**Elastic constant C13 and elastic constant C33 of crystals that contain magnesium**

Below are 7 crystals that contain magnesium. For each one the elastic constant C13 and elastic constant C33 were calculated with LDA, using VASP.

```
crystal,structure,C13 (GPa),C33 (GPa)
MgZn2O3,P3m1,102,242.12
MgBe2N2,P-3m1,74,447.84
MgBe2P2,P-3m1,41,192.08
Mg2SeS,R3m,39,91.37
Mg3TeS2,P3m1,35,86.12
MgSn2Br6,P-31m,33,50.18
MgTe,wurtzite,28,60.24
```

Crystals with a higher elastic constant C33 mostly have a higher elastic constant C13 as well. Compare MgBe2N2 and MgZn2O3. The elastic constant C33 is higher for MgBe2N2, 447.84 GPa against 242.12 GPa. Still, the elastic constant C13 of MgBe2N2 is lower, 74 GPa against 102 GPa. MgBe2N2 has the highest elastic constant C33 in the table, 447.84 GPa. The lowest elastic constant C33 belongs to MgSn2Br6, with 50.18 GPa.